Work function, density of states near the Fermi level and net spin moment per atom across sheets that contain chlorine

Calculated values of the work function, density of states near the Fermi level and net spin moment per atom are reported here for 9 sheets that contain chlorine. All calculations used rev-vdW-DF2 as implemented in VASP.

| crystal | form | work function (eV) | DOS within 0.2 eV of the Fermi level (states/eV per atom) | net moment per atom (μB) |
|---|---|---|---|---|
| CuCl2 | 3 layers | 6.724 | 0.405 | 0.311 |
| FeClO | single layer | 6.581 | 1.026 | 1.320 |
| FeCuCl4 | 2 layers | 6.390 | 0.609 | 0.833 |
| VCl3 | single layer | 5.969 | 0.992 | 0.500 |
| MnFeCl4 | 2 layers | 5.775 | 0.663 | 1.500 |
| CdFeCl4 | single layer | 5.722 | 0.648 | 0.667 |
| FeCl2 | parallel, Cl over Fe | 5.691 | 0.804 | 1.333 |
| VClO | 2 layers | 5.365 | 0.785 | 0.667 |
| TiCl3 | single layer | 5.360 | 0.702 | 0.250 |

For these crystals, density of states near the Fermi level and net spin moment per atom vary largely independently of one another. Among the crystals listed, FeClO has the highest density of states near the Fermi level (1.026 states/eV per atom) and CuCl2 the lowest (0.405 states/eV per atom).